**Data set: c-axis phonon-limited hole mobility at 300 K and minimum direct gap of crystals of space group I-4m2**

VASP 6.6.1 was used with r2SCAN to calculate the c-axis phonon-limited hole mobility at 300 K and minimum direct gap of the 6 crystals of space group I-4m2 tabulated below. The mobility also draws on other calculations: HSE06 bands from VASP, and GGA electron–phonon couplings from Quantum ESPRESSO.

| crystal | c-axis phonon-limited hole mobility at 300 K (cm²/(V s)) | minimum direct gap (eV) |
|---|---|---|
| Zn2BeSeS2 | 65.7 | 3.0 |
| Al2GaP3 | 138.3 | 2.2 |
| Al2GaAsP2 | 168.9 | 2.0 |
| Ga3AsP2 | 306.3 | 1.7 |
| Al2GaAs3 | 244.8 | 1.7 |
| Al2GaSb3 | 596.0 | 1.0 |

There is a broad tendency for a larger minimum direct gap to go with a lower c-axis phonon-limited hole mobility at 300 K. Of the crystals listed, Al2GaSb3 has the smallest minimum direct gap (1.0 eV) and Zn2BeSeS2 the largest (3.0 eV).